Oxygen interstitials in crystals that contain oxygen with their calculated maximum gap near the Fermi level, maximum shift of a host atom and defect formation energy

The table lists the maximum gap near the Fermi level, maximum shift of a host atom and defect formation energy of 7 oxygen interstitials in crystals that contain oxygen. All values were calculated with PBE in the unnamed code.

```
crystal,crystal structure,defect,max. gap near the Fermi level (eV),max. shift of a host atom (Å),defect formation energy (eV)
In2Ge2O7,Fd-3m,"O interstitial, cell of 45 atoms",1.30,0.944,2.062
YScTa2O8,P2,"O interstitial, cell of 25 atoms",3.74,0.942,1.371
MnCO3,R-3c,"O interstitial, cell of 41 atoms",1.84,0.734,2.470
MgZn2Cd3O6,P3m1,"O interstitial, cell of 37 atoms",0.29,0.642,0.975
LiCoO2,R-3m,"O interstitial, +2% biaxial strain in the (0001) plane, cell of 29 atoms",0.96,0.574,1.564
TaAlN2O,Cc,"O interstitial, cell of 41 atoms",2.91,0.347,-0.209
NiSb2O4,P4_2/mbc,"O interstitial, cell of 29 atoms",0.74,0.214,-0.180
```

As a rule here, the defect formation energy is higher in crystals whose maximum shift of a host atom is larger. Not every crystal fits. The O interstitial in In2Ge2O7 has the larger maximum shift of a host atom (0.944 Å, against 0.734 Å for the O interstitial in MnCO3) but the lower defect formation energy (2.062 eV, against 2.470 eV). The defect formation energy is highest for the O interstitial in MnCO3, at 2.470 eV, and lowest for the O interstitial in TaAlN2O, at -0.209 eV.